The workflow computed outward shift of the neighbours and maximum shift of a host atom for 8 point defects in crystals that contain carbon. It used Tersoff as the method and LAMMPS 22 Jul 2025 as the program. The results are collected in the following table.

| crystal | crystal structure | defect | mean outward shift of neighbours (Å) | max. shift of a host atom (Å) |
|---|---|---|---|---|
| Si5C | P-6m2 | Si vacancy (site 4 of 5), cell of 35 atoms | -0.303 | 0.49 |
| Si15C | Amm2 | Si vacancy (site 5 of 11), cell of 31 atoms | 0.382 | 0.53 |
| Si9C | R3m | Si vacancy (site 6 of 9), cell of 39 atoms | -0.281 | 0.96 |
| Si3C | P3m1 | Si vacancy (next to 3 C), cell of 35 atoms | 0.540 | 0.54 |
| Si2C | Imm2 | Si vacancy (next to 4 Si), cell of 29 atoms | -0.049 | 0.30 |
| Si7C | C2/m | Si vacancy (site 1 of 7), cell of 31 atoms | 0.064 | 0.47 |
| SiC | R3m | Si vacancy (site 2 of 5), cell of 69 atoms | 0.372 | 0.37 |
| Si5C3 | Cm | C-on-Si antisite (next to 3 C), cell of 32 atoms | -0.235 | 0.34 |

No clear tendency links the maximum shift of a host atom to the outward shift of the neighbours in these data.